I computed the mean nearest-neighbour distance, band gap and density of 9 crystals that contain phosphorus at the r2SCAN+D4 level with the unnamed plane-wave code, and the table below summarizes the values. I derived the mean atomic mass from the chemical formula, not from the calculations.

\begin{tabular}{lrrrrr}
\hline
crystal & structure & mean nearest-neighbour distance (Å) & mean atomic mass (u) & band gap (eV) & density (g/cm³) \\
\hline
GaAlP2 & P3m1 & 2.356 & 40 & 1.9 & 3.26 \\
AlGaIn2P4 & Cm & 2.404 & 56 & 1.7 & 4.12 \\
In2AsP & R3m & 2.573 & 84 & 0.5 & 5.19 \\
CuSi2P3 & Imm2 & 2.227 & 35 & 0.0 & 3.33 \\
Ga8As4P3N & R3m & 2.259 & 60 & 0.0 & 5.01 \\
GaIn2Sb2P & P3m1 & 2.609 & 96 & 0.0 & 5.38 \\
In2PN & Pmn2\_1 & 2.259 & 69 & 0.0 & 5.74 \\
CuAgSi4P6 & Cm & 2.242 & 39 & 0.0 & 3.53 \\
Ga2PN & P-6m2 & 2.088 & 46 & 0.0 & 4.37 \\
\hline
\end{tabular}

Crystals with a higher mean atomic mass tend to have a larger mean nearest-neighbour distance as well, although the trend is not without exceptions. For In2PN and AlGaIn2P4, the trend is reversed: In2PN has the higher mean atomic mass of the two (69 u and 56 u), but the mean nearest-neighbour distance of In2PN (2.259 Å) is smaller than that of AlGaIn2P4 (2.404 Å).

A similar departure occurs for Ga2PN relative to CuAgSi4P6: the mean atomic mass is higher for Ga2PN (46 u versus 39 u), but the mean nearest-neighbour distance is smaller for Ga2PN (2.088 Å versus 2.242 Å). Of the crystals in the table, GaIn2Sb2P has the largest mean nearest-neighbour distance (2.609 Å) and Ga2PN the smallest (2.088 Å).